### Crystals of two elements: minimum direct gaps

Using r2SCAN+D3(BJ) in GPAW 26.7.0, the minimum direct gaps were calculated for 19 crystals of two elements, and these values make up the table below. The column for mean atomic mass follows from the formula alone and is therefore not a calculated result.

\begin{tabular}{lrr}
\hline
crystal & minimum direct gap (eV) & mean atomic mass (u) \\
\hline
H2O (Cmc2\_1) & 6.419 & 6.00 \\
SiO2 (P6\_322) & 6.254 & 20.03 \\
BaCl2 (Pnma) & 5.519 & 69.41 \\
HBr (Cmc2\_1) & 5.252 & 40.46 \\
HC (Pbca) & 4.776 & 6.51 \\
MoF6 (Pnma) & 4.389 & 29.99 \\
Na2S (rutile) & 2.412 & 26.01 \\
TiBr4 (C2/c) & 2.045 & 73.50 \\
RuS2 (Pnnm) & 1.702 & 55.06 \\
BiS2 (C2/m) & 1.551 & 91.03 \\
GeS2 (CdI2 type) & 1.520 & 45.58 \\
GaSe (P6\_3/mmc) & 1.487 & 74.35 \\
SiSe2 (CdI2 type) & 1.477 & 62.01 \\
PbTe (zinc blende) & 1.334 & 167.40 \\
RuS2 (Pa-3) & 1.144 & 55.06 \\
GaAs (zinc blende) & 1.077 & 72.32 \\
PtS2 (CdI2 type) & 0.998 & 86.40 \\
Mg2Pb (antifluorite) & 0.860 & 85.27 \\
As2Se3 (C2/m) & 0.828 & 77.35 \\
\hline
\end{tabular}

There is a tendency in the table for a higher mean atomic mass to go together with a smaller minimum direct gap, even if not every crystal fits it. When BiS2 and GaAs are compared, the tendency is reversed: BiS2 has the higher mean atomic mass, 91.03 u against 72.32 u, yet its minimum direct gap is larger, 1.551 eV against 1.077 eV. At 6.419 eV, the minimum direct gap of H2O is the largest in the table, whereas As2Se3 has the smallest minimum direct gap, with 0.828 eV.